## Calculated minimum direct gap and effective hole mass for a set of single layers

The following table presents the minimum direct gap and effective hole mass of 14 single layers, as calculated with PBEsol using Quantum ESPRESSO.

| crystal | minimum direct gap (eV) | hole mass (mₑ) |
|---|---|---|
| GeSnBi4Te8 | 0.975 | 0.56 |
| Pb4TeSeS2 | 1.133 | 0.22 |
| W3TeS5 | 1.815 | 0.47 |
| ScBCO | 0.407 | 0.40 |
| Sn4TeSeS2 | 0.813 | 0.15 |
| ZnI2 | 2.303 | 0.43 |
| PbI2 | 2.835 | 1.11 |
| Ge4TeSe3 | 0.798 | 0.11 |
| PbCl2 | 3.583 | 1.83 |
| BiSBr | 1.872 | 0.81 |
| CaH2O2 | 3.703 | 1.27 |
| Mo3TeS5 | 1.695 | 0.67 |
| LiBiCl4 | 3.104 | 1.13 |
| PtO2 | 2.207 | 2.82 |

The values of the minimum direct gap span the interval between 0.407 eV, found for ScBCO, and 3.703 eV, found for CaH2O2. The minimum direct gap and the effective hole mass vary largely in the same direction: a larger minimum direct gap usually coincides with a larger effective hole mass. A counterexample is provided by ZnI2 and Mo3TeS5. With a minimum direct gap of 2.303 eV, ZnI2 exceeds the 1.695 eV of Mo3TeS5 in this respect, yet its effective hole mass is smaller: 0.43 mₑ, as opposed to 0.67 mₑ for Mo3TeS5.